**Calculated values of elastic constant C33 and Young's modulus for crystals of three elements**

The following table contains calculated elastic constant C33 and Young's modulus for 6 crystals of three elements. The calculations were done with PET-MAD-S 1.6 in UPET.

| crystal | structure | C33 (GPa) | Young's modulus (GPa) |
|---|---|---|---|
| GaBN2 | P3m1 | 701 | 335.05 |
| NiCu2O3 | P4_2/mmc | 411 | 97.40 |
| Al3AsN2 | P3m1 | 290 | 156.26 |
| CuAu2Sn3 | P6_3/mcm | 149 | 42.66 |
| Pb5Te4S | I4/mmm | 105 | 52.09 |
| K2HgAs | P6_3/mmc | 34 | 14.98 |

The elastic constant C33 ranges from 34 GPa for K2HgAs to 701 GPa for GaBN2. In general, the Young's modulus is higher where the elastic constant C33 is higher, though not in every case. For NiCu2O3 and Al3AsN2, the trend is reversed: NiCu2O3 has the higher elastic constant C33 of the two (411 GPa and 290 GPa), but the Young's modulus of NiCu2O3 (97.40 GPa) is lower than that of Al3AsN2 (156.26 GPa).